Crystals of space group C2/m: band gap on the k-point mesh and net spin moment per atom

Calculations with r2SCAN, performed in VASP 6.6.1, provide the band gap on the k-point mesh and net spin moment per atom of 10 crystals of space group C2/m, which are shown in the table. The crystal structures were relaxed beforehand with a different method, PBE+U. A gap below 0.1 eV counts as zero.

```
crystal,gap on the k-point mesh (eV),net moment per atom (μB)
Rb2K2Mn3O6,0.00,0.8
Ca2Co3O5,0.63,0.0
Mn3FeNi3O8,0.00,0.1
Li3Ti4Cr2O13,0.00,0.2
Ca2CoAs2O8,1.99,0.0
K2Cr9O19,0.00,0.6
Cr3Fe2PdO8,0.00,1.1
Li3Mn5Tl4O12,0.00,0.2
MnSbPO5,3.08,0.0
Sr2VMnO6,0.00,0.0
```

The band gap on the k-point mesh and the net spin moment per atom tend to move in opposite directions: most crystals with a larger band gap on the k-point mesh have a smaller net spin moment per atom. The mean net spin moment per atom is 0.6 μB among the 3 crystals that contain chromium and 0.2 μB among those that do not.